# Calculated change in volume per atom and distance to the site's neighbours for gallium-doped crystals

Calculations with PET-OMat-S+D3(BJ) in UPET give the change in volume per atom and distance to the site's neighbours of 8 gallium-doped crystals. The table collects the results.

```
crystal     crystal structure                                                                defect  change in volume (%)  mean distance to neighbours (Å)
Ti2PdPtSi2             Pmn2_1                                            Ga-doped, cell of 24 atoms                   0.8                            2.603
PtSnS4                   P2/m                                            Ga-doped, cell of 24 atoms                   1.0                            2.486
ZnSn3O4                  I4mm                                            Ga-doped, cell of 32 atoms                  -2.0                            2.098
Si4SnC5                  P3m1                                            Ga-doped, cell of 70 atoms                  -0.9                            1.984
Cr2CdO4                spinel                                            Ga-doped, cell of 28 atoms                  -2.7                            1.927
ZnSiN2                    R3m  Ga-doped, +0.8% biaxial strain in the (0001) plane, cell of 28 atoms                  -0.4                            1.927
MgZn3O4                  P3m1    Ga-doped, −2% biaxial strain in the (0001) plane, cell of 32 atoms                   0.9                            1.898
SiO2                   P3_221                                            Ga-doped, cell of 27 atoms                   1.1                            1.819
```

At the top of the range lies Ga-doped SiO2, with a change in volume per atom of 1.1 %. At the bottom lies Ga-doped Cr2CdO4, with -2.7 %. Knowing the distance to the site's neighbours of a crystal in this table does not tell us much about its change in volume per atom. Compare Ga-doped Cr2CdO4 and Ga-doped MgZn3O4. Their distance to the site's neighbours is nearly the same, 1.927 Å and 1.898 Å. Their change in volume per atom, however, differs clearly: -2.7 % and 0.9 %.